## Calculated mean nearest-neighbour distance and density of crystals that contain rubidium

We calculated the mean nearest-neighbour distance and density for 8 crystals that contain rubidium using optB86b-vdW in VASP 6.6.1, and the results are gathered in the table. The mean atomic mass column is derived from the formula and is not a computed property.

```
crystal	mean nearest-neighbour distance (Å)	mean atomic mass (u)	density (g/cm³)
RbWAs2F (P4/mmm)	2.5280	87.63	6.765
RbH (rock salt)	2.9710	43.24	2.738
RbF (rock salt)	2.8121	52.23	3.900
RbWO3 (cubic perovskite)	2.1571	63.46	8.332
RbWP2F (P4/mmm)	2.4882	70.05	5.824
RbWN2F (P4/mmm)	2.1898	63.26	7.637
Rb2Hg7 (P-3m1)	3.2220	175.01	9.409
RbCoF3 (P4/mmm)	2.2174	40.28	4.836
```

There is a general tendency for a higher density to go with a higher mean atomic mass. Do not expect it to hold for every pair. Compare RbWO3 with RbWAs2F. The density is 8.332 g/cm³ for RbWO3 and 6.765 g/cm³ for RbWAs2F, so RbWO3 has the higher density. Even so, its mean atomic mass is lower: 63.46 u against 87.63 u. The volume per atom of RbWAs2F is 21.5 Å³, that of RbWO3 only 12.6 Å³. This is why RbWAs2F ends up less dense although its atoms are heavier, since density is mass per atom over volume per atom. At 9.409 g/cm³, Rb2Hg7 tops the table in density, while RbH sits at the bottom with 2.738 g/cm³. Consider RbWN2F 7.637 g/cm³, RbWP2F 5.824 g/cm³, RbWAs2F 6.765 g/cm³. Only one element differs between neighbours, moving down a group, and the density changes direction along the way. A word of caution: whether all of these crystals can be made is not something these calculations show. Some of them have never left the paper.